# Table of band gap and density for crystals that contain strontium

Calculations with LDA in SIESTA 5.4.2 supplied the band gap and density shown below for 10 crystals that contain strontium.

```
crystal    structure  band gap (eV)  density (g/cm³)
Sr2ZrHfO6       I4/m           3.86            6.798
SrSb2O6        P-31m           2.60            5.467
SrS        rock salt           2.20            3.818
Ba3SrO4        Pm-3m           1.81            6.068
Sr2ScTaO6     P4/mmm           1.17            6.456
SrGaGeH         P3m1           0.36            5.302
Sr2ZnPdO4     P4/mmm           0.00            5.237
SrHfSb6       P4/mmm           0.00            7.963
SrGa2Pt3      P6/mmm           0.00           12.682
Sr2ZrRuO6     P4/mbm           0.00            6.237
```

The values give no sign of a systematic link between the density and the band gap. With LDA, calculated band gaps are generally smaller than those measured. As a rule, LDA gives slightly smaller volumes than those measured, and hence slightly higher densities.